Crystals of space group Fd-3m: calculated volume per atom, minimum optical phonon frequency and band gap

For this exercise we took 13 crystals of space group Fd-3m and calculated their volume per atom, minimum optical phonon frequency and band gap with PBEsol, using the unnamed code. The results are in the table. Note for beginners: the mean atomic mass was obtained from the chemical formula alone, not from the calculations.

| crystal | volume per atom (Å³) | mean atomic mass (u) | min. optical phonon at Γ (cm⁻¹) | band gap (eV) |
|---|---|---|---|---|
| Si3N4 | 8.29 | 20.0 | 309.2 | 3.29 |
| V2C | 10.73 | 38.0 | 198.0 | 0.00 |
| Ge3N4 | 9.96 | 39.1 | 149.0 | 2.12 |
| Sn3N4 | 13.20 | 58.9 | 99.9 | 0.47 |
| NaIn | 24.43 | 68.9 | 98.6 | 0.00 |
| SnS2 | 23.15 | 60.9 | 57.5 | 1.07 |
| PbS2 | 25.67 | 90.4 | 27.4 | 0.25 |
| Y2Ti2O7 | 11.52 | 35.0 | 20.6 | 2.86 |
| In3Te4 | 33.60 | 122.1 | 16.6 | 0.00 |
| Lu2Zr2O7 | 12.59 | 58.6 | 14.1 | 2.20 |
| La2Ti2O7 | 12.66 | 44.1 | −81.5 | 2.90 |
| Si2Sb2O7 | 10.47 | 37.4 | −168.4 | 1.95 |
| Sn2As2O7 | 12.16 | 45.4 | −297.5 | 2.30 |

When we sorted the crystals by band gap, the mean atomic mass mostly went the other way: where the band gap was larger, the mean atomic mass was usually lower. The trend did not hold for every pair. SnS2 had the larger band gap (1.07 eV against 0.00 eV), yet its mean atomic mass (60.9 u) was higher than that of V2C (38.0 u). Likewise, La2Ti2O7 had a larger band gap than Si2Sb2O7 (2.90 eV versus 1.95 eV). Its mean atomic mass, however, was higher: we obtained 44.1 u for La2Ti2O7 and 37.4 u for Si2Sb2O7. The band gap decreased steadily along the series Si3N4 3.29 eV, Ge3N4 2.12 eV, Sn3N4 0.47 eV, where one element went down its group of the periodic table.

Keep in mind that PBEsol usually gives band gaps that are smaller than the measured values. In the table above, a negative phonon frequency stood for an imaginary frequency. Such a value showed that the structure was not stable in this form.